# Films with (110) faces compared by work function, density of states near the Fermi level and mean nearest-neighbour distance

Calculated values of work function, density of states near the Fermi level and mean nearest-neighbour distance for 10 films with (110) faces are collected in the table. The calculations used r2SCAN in the unnamed plane-wave code.

| crystal | crystal structure | film | work function (eV) | DOS within 0.2 eV of the Fermi level (states/eV per atom) | mean nearest-neighbour distance (Å) |
|---|---|---|---|---|---|
| La3Y2C10(110) | – | 14 Å, Y at the surface | 2.720 | 0.3 | 1.726 |
| TiN(110) | rock salt | 17.8 Å | 2.966 | 0.4 | 2.071 |
| YCu(110) | CsCl type | 14.5 Å | 3.251 | 0.7 | 2.857 |
| TiVC2(110) | P4/mmm | 10.5 Å | 4.062 | 0.4 | 2.051 |
| Ti2ZnSn(110) | Pmmm | 9.5 Å | 4.241 | 1.0 | 2.800 |
| TiRu2Si(110) | Heusler | 10.5 Å | 4.325 | 0.4 | 2.536 |
| NiCuAgSn(110) | F-43m | 8.9 Å | 4.430 | 0.4 | 2.598 |
| Ta3WMo2(110) | P4/mmm | 4.5 Å | 4.627 | 1.1 | 2.659 |
| RuO2(110) | Pa-3 | 6.8 Å | 4.953 | 0.6 | 1.889 |
| VO2(110) | – | 13 Å, O at the surface | 5.744 | 0.3 | 1.825 |

Looking at the mean nearest-neighbour distance alone, the range runs from 1.726 Å for La3Y2C10(110) to 2.857 Å for YCu(110). Crystals with a larger mean nearest-neighbour distance mostly have a higher density of states near the Fermi level as well, though not without exceptions. Against the trend, the density of states near the Fermi level of TiRu2Si(110) (0.4 states/eV per atom) is lower than that of RuO2(110) (0.6 states/eV per atom), even though the mean nearest-neighbour distance of TiRu2Si(110) is larger, 2.536 Å against 1.889 Å. YCu(110) and Ta3WMo2(110) also go against the tendency. The mean nearest-neighbour distance of YCu(110) is larger, 2.857 Å compared with 2.659 Å, but the density of states near the Fermi level of YCu(110) is lower, 0.7 states/eV per atom compared with 1.1 states/eV per atom.